# Calculated density of states near the Fermi level and Fermi velocity for crystals with the bcc structure

We ran MS2 calculations in GPAW 26.7.0 on 8 crystals with the bcc structure, and the table shows the resulting density of states near the Fermi level and Fermi velocity.

| crystal | DOS within 0.2 eV of the Fermi level (states/eV per atom) | mean Fermi velocity (×10⁵ m/s) |
|---|---|---|
| Li | 0.459 | 8.757 |
| Mo | 0.588 | 8.179 |
| Pt | 0.884 | 7.520 |
| Ta | 1.293 | 6.172 |
| Co | 0.885 | 5.082 |
| Fe | 0.827 | 4.689 |
| Ru | 1.806 | 3.928 |
| Ti | 2.286 | 2.957 |

The highest Fermi velocity in the table belongs to Li (8.757 ×10⁵ m/s), and the lowest to Ti (2.957 ×10⁵ m/s). Crystals with a higher Fermi velocity mostly have a lower density of states near the Fermi level, although the trend is not strict. One exception to this is Ta, which has a higher Fermi velocity than Fe (6.172 ×10⁵ m/s against 4.689 ×10⁵ m/s), yet its density of states near the Fermi level of 1.293 states/eV per atom is higher than the 0.827 states/eV per atom of Fe.